This page gives calculated band gaps for 8 crystals of four elements. The calculations were done in ABINIT 10.8.3 at the G0W0@PBE level. We relaxed the structures with PBE+D3(BJ) first and then ran the calculations on them. The mean atomic mass is not a calculated result. It follows directly from the formula.

| crystal | band gap (eV) | mean atomic mass (u) |
|---|---|---|
| KCuH2O2 (C2) | 4.555 | 22.8 |
| TiZnCl2O2 (Pmm2) | 4.475 | 36.0 |
| CaTiCl2O2 (Pmm2) | 4.254 | 31.8 |
| TiCdCl2O2 (Pmm2) | 4.168 | 43.9 |
| TiHgCl2O2 (Pmm2) | 2.924 | 58.6 |
| Ti2BrN2F (Pmm2) | 1.551 | 37.1 |
| MgCdPI (P3m1) | 1.129 | 73.6 |
| ZrHfSeS3 (P3m1) | 1.017 | 74.1 |

On the whole, the mean atomic mass and the band gap move in opposite directions: a higher mean atomic mass tends to come with a smaller band gap. TiZnCl2O2 and CaTiCl2O2 go the other way. Although the mean atomic mass of TiZnCl2O2 (36.0 u) is higher than that of CaTiCl2O2 (31.8 u), the band gap of TiZnCl2O2 (4.475 eV) is larger than that of CaTiCl2O2 (4.254 eV). If we split the table, the 5 crystals that contain oxygen average 4.075 eV in band gap, and the remaining ones 1.232 eV.